Longitudinal speed of sound and formation energy for a set of crystals that contain oxygen

We calculated the longitudinal speed of sound and formation energy of 15 crystals that contain oxygen with MACE-MPA-0+D3(BJ), using MACE 0.3.16. The results are given in the table. The mean atomic mass follows directly from the formula and was not calculated.

```
crystal      structure  mean atomic mass (u)  longitudinal speed of sound (km/s)  formation energy (eV/atom)
Zr5HfSi2O16      I-4m2                  39.4                                 7.7                       -3.45
Mg4Zn3O7           R3m                  29.0                                 7.6                       -2.33
TaNbAl2O8           Cm                  38.0                                 7.2                       -3.04
Y6TaNbO14         C2/m                  46.9                                 7.0                       -3.57
SrCaO2            R-3m                  39.9                                 6.7                       -3.09
Sc2AlBiO6           R3                  42.2                                 6.5                       -2.97
Li3TaNb2O9          Cm                  35.4                                 6.2                       -2.64
AlIn7O12            P1                  51.1                                 6.1                       -1.93
ScTa2InO8           P2                  54.1                                 5.9                       -2.98
AlIn2Cu3O6        C2/m                  45.3                                 5.7                       -1.54
Ba2LaSbO6        Fm-3m                  63.1                                 5.5                       -2.87
La4SeSO12           C2                  47.7                                 5.5                       -2.83
LuScO3            C2/m                  53.6                                 5.4                       -3.78
Lu2SO2            Ima2                  82.8                                 4.9                       -3.26
NaTaO3             R-3                  50.4                                 4.7                       -2.83
```

Of all entries, Zr5HfSi2O16 has the highest longitudinal speed of sound (7.7 km/s). NaTaO3 has the lowest (4.7 km/s). Where the longitudinal speed of sound is higher, the mean atomic mass is usually lower.

For Ba2LaSbO6 and NaTaO3 the order is not as expected. Ba2LaSbO6 has a higher longitudinal speed of sound (5.5 km/s against 4.7 km/s) and a higher mean atomic mass (63.1 u against 50.4 u). A second deviation occurs for Y6TaNbO14 and Li3TaNb2O9. Although the longitudinal speed of sound of Y6TaNbO14 is higher (7.0 km/s against 6.2 km/s), its mean atomic mass is higher (46.9 u against 35.4 u).